What follows is a table of gap between filled and empty levels and maximum atomic spin moment for 10 nitrogen vacancies, computed with PBE in GPAW 26.7.0.

| crystal | crystal structure | defect | gap between filled and empty levels (eV) | max. spin moment of an atom (μB) |
|---|---|---|---|---|
| Ge3N4 | I-43d | N vacancy, cell of 27 atoms | 0.00 | 0.07 |
| ScAlInN3 | P3m1 | N vacancy (next to 3 In and 3 Sc), cell of 23 atoms | 0.00 | 0.12 |
| Cs2CdFeC6N6 | Fm-3m | N vacancy, cell of 31 atoms | 0.00 | 0.25 |
| Ca3BN3 | P4/mmm | N vacancy (5-fold site), cell of 27 atoms | 0.00 | 0.04 |
| InAlN2 | P3m1 | N vacancy (site 4 of 6), cell of 35 atoms | 0.00 | 0.08 |
| AlN | wurtzite | N vacancy, −1.5% biaxial strain in the (0001) plane, cell of 35 atoms | 0.06 | 0.10 |
| MgSiN2 | Pna2_1 | N vacancy (site 2 of 2), cell of 31 atoms | 0.40 | 0.14 |
| AlB2N3 | Cm | N vacancy (next to 2 B), cell of 29 atoms | 0.56 | 0.07 |
| AlBN2 | – | N vacancy (next to 2 B), sheet, cell of 31 atoms | 0.61 | 0.06 |
| Si2N2O | Cmc2_1 | N vacancy, cell of 29 atoms | 0.69 | 0.18 |

If you sort the crystals by gap between filled and empty levels, the maximum atomic spin moment jumps around without any clear trend.